We computed volume per atom and density with PBE in VASP for 14 crystals of three elements, and the table gives the results. The mean atomic mass in the table is not a calculated result: it follows directly from the chemical formula.

| crystal | structure | mean atomic mass (u) | volume per atom (Å³) | density (g/cm³) |
|---|---|---|---|---|
| In2BAs3 | P-4m2 | 77.54 | 21.45 | 6.00 |
| Ni16Si16H | P1 | 42.10 | 11.85 | 5.90 |
| YAl2N3 | P4/mmm | 30.82 | 12.26 | 4.17 |
| Be3CdTe4 | P-4m2 | 81.23 | 25.81 | 5.23 |
| Zn2Si3N | P-3m1 | 38.17 | 13.19 | 4.80 |
| GaSn4S3 | P4/mmm | 80.09 | 24.66 | 5.39 |
| MgSnN | P2_1/m | 52.34 | 15.48 | 5.62 |
| Hf3SnTe8 | C2/m | 139.58 | 34.98 | 6.63 |
| BiSb2O2 | P4/mbm | 96.90 | 25.17 | 6.39 |
| Zr3W4Se | P4mm | 136.00 | 18.74 | 12.05 |
| Al2BN3 | R-3m | 17.80 | 11.82 | 2.50 |
| KH2Cl3 | P6/mmm | 24.58 | 18.11 | 2.25 |
| SrTlW | P4/mmm | 158.61 | 34.54 | 7.62 |
| LiPdC4 | P4/mmm | 26.90 | 10.09 | 4.43 |

As a rule, crystals with a higher density here also have a higher mean atomic mass, though not every pair follows it. Look at Ni16Si16H and Be3CdTe4 to see that the rule is not strict: Ni16Si16H has a higher density (5.90 g/cm³ against 5.23 g/cm³), but a lower mean atomic mass (42.10 u against 81.23 u). Be3CdTe4 is less dense than Ni16Si16H even though its atoms are heavier. The reason is that they take up more room, 25.81 Å³ per atom against 11.85 Å³. Looking at the density, Zr3W4Se sits at the top with 12.05 g/cm³, while KH2Cl3 is at the bottom with 2.25 g/cm³.